# Summary of computed maximum shift of a host atom and outward shift of the neighbours for point defects in crystals that contain tin

Listed below are the maximum shift of a host atom and outward shift of the neighbours of 14 point defects in crystals that contain tin, each computed at the PET-MAD-S 1.6 level with UPET.

```
crystal	crystal structure	defect	max. shift of a host atom (Å)	mean outward shift of neighbours (Å)
Si7GeSn2	Imm2	Si vacancy (site 4 of 7), cell of 29 atoms	2.313	-0.596
Mg2SiSnN4	Ama2	Si-on-Sn antisite, cell of 32 atoms	0.286	-0.261
Si3Ge2Sn	P3m1	Si-on-Sn antisite, cell of 24 atoms	0.202	-0.165
CuAuSn2	P3m1	Cu-on-Sn antisite (site 4 of 6), cell of 36 atoms	0.096	-0.054
Na2CdSn	P6_3/mmc	Cd-on-Sn antisite, cell of 32 atoms	0.040	-0.040
Zr6AlSn	Pm-3	Zr vacancy, cell of 31 atoms	0.303	-0.008
Hf10CuSn7	P-31m	Hf vacancy (14-fold site), cell of 35 atoms	0.077	-0.005
Nb3Sn	Pm-3n	Nb vacancy, cell of 31 atoms	0.097	0.005
ZnSnTeC	R3m	Sn-on-Zn antisite, cell of 28 atoms	0.180	0.049
Si5Ge2SnC4	Cm	C vacancy (site 2 of 4), cell of 23 atoms	0.415	0.084
TaSn2	I4/mcm	Sn-on-Ta antisite, cell of 24 atoms	0.161	0.108
Si4GeSn2C5	P3m1	Sn vacancy (site 2 of 2), cell of 35 atoms	0.531	0.110
Si4GeSn3	R3m	Sn-on-Si antisite (next to 4 Si), cell of 32 atoms	0.159	0.152
Si6GeSn3C2	P3	Si vacancy (site 2 of 2), cell of 35 atoms	0.490	0.430
```

The largest maximum shift of a host atom in the set belonged to the Si vacancy in Si7GeSn2, at 2.313 Å, while the Cd-on-Sn antisite in Na2CdSn had the smallest maximum shift of a host atom, at 0.040 Å. No clear relation between the outward shift of the neighbours and the maximum shift of a host atom was found in this table. Grouping the crystals showed that the 6 that contain germanium had an average maximum shift of a host atom of 0.685 Å, while the remaining ones had an average of 0.155 Å.